This table gives calculated maximum gap near the Fermi level and maximum atomic spin moment for 17 point defects in crystals that contain oxygen. The calculations used r2SCAN and were run in the unnamed plane-wave code.

```
crystal    crystal structure                                      defect  max. gap near the Fermi level (eV)  max. spin moment of an atom (μB)
GeO2                P4_12_12                  Fe-doped, cell of 24 atoms                               1.182                              3.07
Al2CoO4               spinel                 O vacancy, cell of 55 atoms                               1.508                              2.43
Ba2LaRuO6                P-1                   F-doped, cell of 40 atoms                               0.841                              1.73
Na2MoO4               spinel                Mo vacancy, cell of 27 atoms                               2.186                              1.37
WO3                   P4/nmm                  Si-doped, cell of 32 atoms                               1.184                              1.07
LiNbO3                   R3c                                     12.5% K                               2.015                              0.82
HfSn3O8                 C222  Sn vacancy (site 1 of 2), cell of 35 atoms                               2.079                              0.76
LiTaO3                   R3c                                      25% Ga                               3.685                              0.61
LuAsO4              I4_1/amd                  Mo-doped, cell of 48 atoms                               3.492                              0.42
TiZnO3                   R-3                  In-doped, cell of 40 atoms                               3.293                              0.32
MgZnO2                  P3m1                   P-doped, cell of 36 atoms                               1.072                              0.32
Ag2ReTcO8                I-4  Ag vacancy (site 1 of 2), cell of 23 atoms                               2.114                              0.23
Y2CN2O2             P6_3/mmc                   B-doped, cell of 42 atoms                               4.043                              0.20
SiO2                P4_12_12                                      25% Au                               2.430                              0.20
LaYNb2O8                  C2           Nb interstitial, cell of 25 atoms                               2.520                              0.20
ZrSiO4              I4_1/amd                  Sb-doped, cell of 36 atoms                               2.713                              0.14
YTaO4                   C2/c                  Sr-doped, cell of 24 atoms                               4.635                              0.13
```

At 4.635 eV, Sr-doped YTaO4 has the largest maximum gap near the Fermi level in the table, and F-doped Ba2LaRuO6, at 0.841 eV, has the smallest. In most cases, a crystal with a larger maximum gap near the Fermi level than another has the smaller maximum atomic spin moment of the two. Against this tendency, the maximum atomic spin moment of the Mo vacancy in Na2MoO4 is larger than that of P-doped MgZnO2, 1.37 μB as opposed to 0.32 μB, even though the Mo vacancy in Na2MoO4 has the larger maximum gap near the Fermi level of the two (2.186 eV as opposed to 1.072 eV).